The following table contains the mean nearest-neighbour distance, surface energy and band gap of 11 films with (110) faces that contain arsenic. None of the values are measured. They were obtained from calculations with r2SCAN in GPAW 26.7.0.

\begin{tabular}{lrrrrr}
\hline
crystal & crystal structure & film & mean nearest-neighbour distance (Å) & surface energy (J/m²) & band gap (eV) \\
\hline
TiRhAs(110) & half-Heusler & 8.2 Å & 2.47 & 1.811 & 0.211 \\
BSi2As(110) & I-42d & 5.4 Å & 2.04 & 1.631 & 0.000 \\
BAs(110) & zinc blende & 8.4 Å & 2.04 & 1.607 & 0.708 \\
TaAsP(110) & C2/m & 12.3 Å & 2.54 & 1.487 & 0.000 \\
NbAs2(110) & C2/m & 9.3 Å & 2.59 & 1.389 & 0.000 \\
BeSiAs2(110) & I-42d & 15.1 Å & 2.27 & 0.997 & 0.650 \\
AlAs(110) & zinc blende & 16.1 Å & 2.44 & 0.863 & 1.385 \\
LiMgAs(110) & half-Heusler & 11.0 Å & 2.62 & 0.751 & 1.874 \\
GaAs(110) & zinc blende & 18.4 Å & 2.45 & 0.727 & 1.191 \\
MgSnAs2(110) & I-42d & 10.8 Å & 2.58 & 0.672 & 1.085 \\
InAs(110) & zinc blende & 6.5 Å & 2.63 & 0.619 & 0.716 \\
\hline
\end{tabular}

The band gap and the surface energy tend to move in opposite directions: most crystals with a larger band gap have a lower surface energy. The comparison of AlAs(110) with InAs(110) runs against this pattern. Although AlAs(110) has a larger band gap (1.385 eV versus 0.716 eV), its surface energy of 0.863 J/m² is higher than that of InAs(110) (0.619 J/m²). The crystals BAs(110) and InAs(110) have nearly the same band gap (0.708 eV and 0.716 eV), but clearly different values of surface energy (1.607 J/m² and 0.619 J/m²).